The following table gives calculated values of the minimum optical phonon frequency and estimated Vickers hardness for 18 crystals that contain arsenic. All calculations were carried out with PET-MAD-S 1.6 in UPET.

| crystal | structure | min. optical phonon at Γ (cm⁻¹) | estimated Vickers hardness (GPa) |
|---|---|---|---|
| In6SbAs5 | Pm | 36.3 | 3.5 |
| In5Sb2As2P | R3m | 28.5 | 3.5 |
| In4SbAs2P | P3m1 | 35.0 | 3.8 |
| In4SbAsP2 | Cm | 43.0 | 3.8 |
| In6AsP5 | P3m1 | 31.6 | 4.3 |
| AlIn5As2P4 | P3m1 | 28.1 | 4.4 |
| AlInAsP | Pmm2 | 83.5 | 5.2 |
| Ga6Sb3AsP2 | Pm | 49.6 | 5.5 |
| AlIn2As2N | I-4m2 | 69.0 | 5.5 |
| Ga5Sb2As2P | Imm2 | 57.8 | 5.7 |
| Ga5SbAs4 | Cm | 63.0 | 5.8 |
| Al5SbAs2P2 | Imm2 | 65.6 | 5.9 |
| Ga4SbAs2P | P3m1 | 48.1 | 6.0 |
| Al2GaAs3 | P3m1 | 63.0 | 6.0 |
| Al4GaAs2P3 | Imm2 | 83.2 | 6.7 |
| Al3AsPN | P3m1 | 85.4 | 6.9 |
| Al3Ga3AsP5 | Pmm2 | 69.2 | 7.0 |
| Ga3AsPN | Imm2 | 81.7 | 8.7 |

In most cases, a crystal with a higher estimated Vickers hardness than another also had a higher minimum optical phonon frequency. One exception was Ga4SbAs2P: its estimated Vickers hardness was higher than that of AlInAsP (6.0 GPa against 5.2 GPa), yet its minimum optical phonon frequency, 48.1 cm⁻¹, was lower than the 83.5 cm⁻¹ of AlInAsP. The tendency was likewise broken by AlIn5As2P4 when set beside In6SbAs5. Its estimated Vickers hardness was higher, 4.4 GPa as opposed to 3.5 GPa for In6SbAs5, while its minimum optical phonon frequency was lower, 28.1 cm⁻¹ as opposed to 36.3 cm⁻¹. For the 3 crystals that contain nitrogen, the mean minimum optical phonon frequency was 78.7 cm⁻¹. For the rest of the table it was 52.4 cm⁻¹. The minimum optical phonon frequency ranged from 28.1 cm⁻¹ for AlIn5As2P4 to 85.4 cm⁻¹ for Al3AsPN.